I calculated the interlayer binding energy, minimum direct gap and layer spacing of 7 sheets that contain tellurium with PBE+D3(BJ), using Quantum ESPRESSO, and the values are collected in the table below.

| crystal | form | binding energy of the two layers (J/m²) | minimum direct gap (eV) | layer spacing (Å) |
|---|---|---|---|---|
| InTe | turned 180°, Te over In | 0.2997 | 1.108 | 8.80 |
| Sb2Te2Se | parallel, Te over Te | 0.4599 | 0.405 | 9.77 |
| Bi2TeSe2 | turned 180°, Se over Bi | 0.3817 | 0.798 | 9.88 |
| BiSbTe3 | parallel, Te over a deeper Te | 0.4739 | 0.490 | 10.05 |
| Bi2Te2Se | turned 180°, Te over Bi | 0.4043 | 0.648 | 10.11 |
| Sb2Te3 | parallel, Te over Sb | 0.3981 | 0.514 | 10.34 |
| Bi2Te3 | turned 180°, Te over Te | 0.2259 | 0.991 | 11.36 |

The spread in layer spacing is set by Bi2Te3, at 11.36 Å, and InTe, at 8.80 Å. In this table, layer spacing does not follow interlayer binding energy in any consistent direction. The 4 crystals that contain bismuth have a mean layer spacing of 10.35 Å. For the others it is 9.64 Å.